The table lists the minimum direct gaps of 15 crystals that contain zinc, calculated with revPBE in FLEUR. Before these calculations, the structures had been relaxed with a different method, PBEsol. No calculation is involved in the mean atomic mass, which follows from the composition given by the formula.

| crystal | structure | minimum direct gap (eV) | mean atomic mass (u) |
|---|---|---|---|
| Zn2TeS | P3m1 | 0.432 | 73 |
| ZnCdSe2 | R3m | 0.863 | 84 |
| CaZn2P2 | P-3m1 | 1.171 | 47 |
| ZnIn2O4 | spinel | 1.453 | 51 |
| ZnTe | wurtzite | 1.468 | 96 |
| ZnSe | zinc blende | 1.471 | 72 |
| ZnTe | P6_3mc | 1.478 | 96 |
| ZnSe | P4_2/mnm | 1.617 | 72 |
| MgZn4Se2S3 | R3m | 1.872 | 54 |
| ZnS | zinc blende | 2.344 | 49 |
| Sc2ZnO4 | spinel | 3.167 | 31 |
| Mg3Zn2O5 | I4/mmm | 3.225 | 28 |
| Mg3ZnO4 | Cmmm | 3.517 | 25 |
| Mg3ZnO4 | Pm-3m | 3.524 | 25 |
| RbZnF3 | cubic perovskite | 5.436 | 42 |

- The minimum direct gap ranges from 0.432 eV for Zn2TeS to 5.436 eV for RbZnF3.
- In most of the table, where the minimum direct gap is larger, the mean atomic mass is lower.
- The tendency does not hold for ZnSe (P4_2/mnm) and CaZn2P2. The minimum direct gap of ZnSe (P4_2/mnm), 1.617 eV, is larger than that of CaZn2P2, 1.171 eV, but its mean atomic mass, 72 u, is higher than the 47 u of CaZn2P2.
- Likewise, ZnTe (P6_3mc) has a larger minimum direct gap than ZnIn2O4 (1.478 eV versus 1.453 eV), while the mean atomic mass of ZnTe (P6_3mc) is higher (96 u versus 51 u).
- The minimum direct gap hardly differs between ZnIn2O4 and ZnTe (P6_3mc), 1.453 eV against 1.478 eV, whereas the mean atomic mass differs clearly, 51 u against 96 u.